The table lists the volume per atom and elastic constant C33 of 12 crystals of space group P-3m1, as calculated with MACE-MPA-0 in MACE. It should be kept in mind that the mean atomic mass is given by the formula alone.

\begin{tabular}{lrrr}
\hline
crystal & mean atomic mass (u) & volume per atom (Å³) & C33 (GPa) \\
\hline
YbLaAl2O6 & 46.19 & 12.9 & 268.45 \\
TiMo3N4 & 48.97 & 9.9 & 795.42 \\
RbAu3Se2 & 139.05 & 31.7 & 8.37 \\
HgPt2S3 & 114.49 & 20.4 & 54.56 \\
HfTa2N3 & 97.07 & 11.2 & 354.59 \\
CrW2 & 139.89 & 15.1 & 363.27 \\
Nb3CO2 & 53.79 & 11.3 & 295.62 \\
GdSc2InO6 & 45.80 & 12.4 & 187.88 \\
CoAg & 83.40 & 14.7 & 218.45 \\
YSc5N6 & 33.14 & 12.1 & 408.06 \\
TiNb2Ru3 & 89.48 & 15.6 & 258.83 \\
Hf2TaC2N & 95.99 & 11.7 & 511.32 \\
\hline
\end{tabular}

The elastic constant C33 ranges from 8.37 GPa for RbAu3Se2 to 795.42 GPa for TiMo3N4. Where the volume per atom is larger, the elastic constant C33 is mostly lower. Against the trend, a larger volume per atom is found for CrW2 than for GdSc2InO6 (15.1 Å³ and 12.4 Å³), whereas the elastic constant C33 of CrW2 is higher: 363.27 GPa, compared with 187.88 GPa. Among the crystals, 4 contain nitrogen. Their mean elastic constant C33 is 517.35 GPa, against 206.93 GPa for the remainder.